Calculated formation energy, Fermi velocity and mean nearest-neighbour distance of crystals that contain tin

The following table gives calculated values of formation energy, Fermi velocity and mean nearest-neighbour distance for 10 crystals that contain tin. The calculations were carried out in GPAW 26.7.0 at the WC level.

| crystal | formation energy (eV/atom) | mean Fermi velocity (×10⁵ m/s) | mean nearest-neighbour distance (Å) |
|---|---|---|---|
| SiSn (CsCl type) | 0.40 | 13.51 | 2.9971 |
| AuSn (R-3m) | -0.17 | 13.41 | 2.8349 |
| SiSn (rock salt) | 0.27 | 12.89 | 2.7923 |
| InCuSn (half-Heusler) | -0.04 | 11.59 | 2.7375 |
| AuSn (NiAs type) | -0.22 | 11.45 | 2.8310 |
| InAuSn (half-Heusler) | -0.22 | 10.66 | 2.8618 |
| MgAuSn (half-Heusler) | -0.50 | 10.06 | 2.7841 |
| InNiSn (half-Heusler) | -0.24 | 9.28 | 2.6595 |
| GaSn (wurtzite) | 0.15 | 8.85 | 2.6094 |
| Sn2C (antifluorite) | 1.33 | 7.54 | 2.7095 |

Within the table, SiSn (CsCl type) has the largest mean nearest-neighbour distance, at 2.9971 Å, while GaSn has the smallest, at 2.6094 Å. On the whole, the Fermi velocity is higher where the mean nearest-neighbour distance is larger, even if not every pair of crystals follows this pattern. An exception to the trend appears when InAuSn is compared with SiSn (rock salt). The mean nearest-neighbour distance of InAuSn, 2.8618 Å, is larger than that of SiSn (rock salt), 2.7923 Å, and still its Fermi velocity is lower, 10.66 ×10⁵ m/s against 12.89 ×10⁵ m/s. Although the mean nearest-neighbour distance is almost identical for SiSn (rock salt) (2.7923 Å) and MgAuSn (2.7841 Å), their Fermi velocity differs markedly, at 12.89 ×10⁵ m/s against 10.06 ×10⁵ m/s.